### Calculated work function and energy above the bulk for sheets that contain selenium

The table below lists the work function and energy above the bulk of 10 sheets that contain selenium. All values were calculated with PBE+D3(BJ) in GPAW.

```
crystal             form  work function (eV)  energy above the bulk (J/m²)
CoSe            3 layers               4.238                          0.72
ZrHfTe2Se2      2 layers               4.907                          0.49
ScNbTe2Se2  single layer               5.028                          0.48
TaSn3Se8        2 layers               5.264                          0.39
Ta2PdSe4S2  single layer               5.291                          0.52
TaSnSe2S2       2 layers               5.428                          0.43
VSnSe2S2    single layer               5.569                          0.43
TiSnSe4         4 layers               5.702                          0.46
HfSnSe2S2       4 layers               5.932                          0.38
Ti2Sn2SeS7      2 layers               6.110                          0.42
```

Of the crystals listed, CoSe has the highest energy above the bulk, at 0.72 J/m², and HfSnSe2S2 has the lowest energy above the bulk, at 0.38 J/m². As a rule, crystals with a larger work function have a lower energy above the bulk, though the tendency is not strict. TiSnSe4 and TaSn3Se8 show an exception. The work function is larger for TiSnSe4 (5.702 eV, against 5.264 eV for TaSn3Se8), yet the energy above the bulk of TiSnSe4 is higher: 0.46 J/m² against 0.39 J/m². For the 6 crystals that contain tin, the mean energy above the bulk comes to 0.42 J/m². The remaining crystals give a mean of 0.55 J/m².